# Maximum atomic spin moment and density of states near the Fermi level: crystals that contain arsenic

This table holds calculated maximum atomic spin moment and density of states near the Fermi level for 14 crystals that contain arsenic. The method is PBE, and the program is VASP. The crystal structures were relaxed beforehand with PBEsol, a different method from the one used here. The mean atomic mass is read off the formula. It is not an output of the calculations.

```
crystal,max. spin moment of an atom (μB),mean atomic mass (u),DOS within 0.2 eV of the Fermi level (states/eV per atom)
FeAs (NiAs type),0.947,65.38,0.9
RbFe2As2 (I4/mmm),0.960,69.40,0.8
CsFe2As2 (I4/mmm),0.974,78.89,0.8
RbSrFe4As4 (C2/m),1.319,69.62,0.8
SrCo2As2 (I4/mmm),0.448,71.07,0.7
Mn2AlAs3 (P-6m2),2.883,60.27,0.7
LiMnAs (P4/nmm),1.730,45.60,0.6
CrAs (NiAs type),2.339,63.46,0.6
MnAs (Pnma),1.740,64.93,0.6
KMnRuAs2 (I-4m2),2.612,68.99,0.5
Ba2Mn3As2O2 (I-4m2),3.878,69.04,0.4
LuCrAsS (P4/nmm),2.838,83.49,0.3
YCrAsS (P4/nmm),2.905,61.97,0.3
LaCrAsS (P4/nmm),3.050,74.47,0.2
```

Crystals with a larger maximum atomic spin moment mostly have a lower density of states near the Fermi level. CsFe2As2 and SrCo2As2 go against this. CsFe2As2 has the larger maximum atomic spin moment, 0.974 μB to 0.448 μB, while its density of states near the Fermi level of 0.8 states/eV per atom is higher than the 0.7 states/eV per atom of SrCo2As2. Mn2AlAs3 against LiMnAs is another exception. Mn2AlAs3 has the larger maximum atomic spin moment, 2.883 μB against 1.730 μB, yet its density of states near the Fermi level is higher: 0.7 states/eV per atom against 0.6 states/eV per atom. The maximum atomic spin moment of Mn2AlAs3 is 2.883 μB, that of LuCrAsS 2.838 μB, close to each other. Yet the density of states near the Fermi level is 0.7 states/eV per atom for Mn2AlAs3 and 0.3 states/eV per atom for LuCrAsS. The maximum atomic spin moment ranges from 0.448 μB for SrCo2As2 up to 3.878 μB for Ba2Mn3As2O2. Split the table: 4 crystals contain iron. Their mean maximum atomic spin moment is 1.050 μB, against 2.442 μB for the rest.